Here we give the elastic constant C33 and maximum zone-centre phonon frequency without LO shift for 8 crystals that contain gallium. These are calculated values, obtained with PET-MAD-S 1.6 in UPET 0.3.1.

| crystal | structure | C33 (GPa) | max. phonon at Γ, no LO shift (cm⁻¹) |
|---|---|---|---|
| Ga2BN3 | R3 | 555.5 | 948.7 |
| AlGaWO6 | P-42_1m | 462.8 | 869.2 |
| Al2GaF9 | P-3m1 | 195.1 | 763.9 |
| GaB2SbAs2 | P3m1 | 229.7 | 647.1 |
| GaBBi2 | P3m1 | 120.2 | 477.0 |
| LiGaS2 | P3m1 | 65.5 | 458.0 |
| BaAlGa | P-6m2 | 52.4 | 263.3 |
| ScGaAu | P6_3mc | 87.1 | 236.5 |

- Of all the crystals in the table, Ga2BN3 has the highest elastic constant C33 (555.5 GPa) and BaAlGa has the lowest elastic constant C33 (52.4 GPa).
- Crystals with a higher elastic constant C33 tend to have a higher maximum zone-centre phonon frequency without LO shift as well, though not without exceptions.
- The rule does not hold for every pair. Although GaB2SbAs2 has the higher elastic constant C33 (229.7 GPa, compared with 195.1 GPa for Al2GaF9), its maximum zone-centre phonon frequency without LO shift of 647.1 cm⁻¹ is lower than the 763.9 cm⁻¹ of Al2GaF9.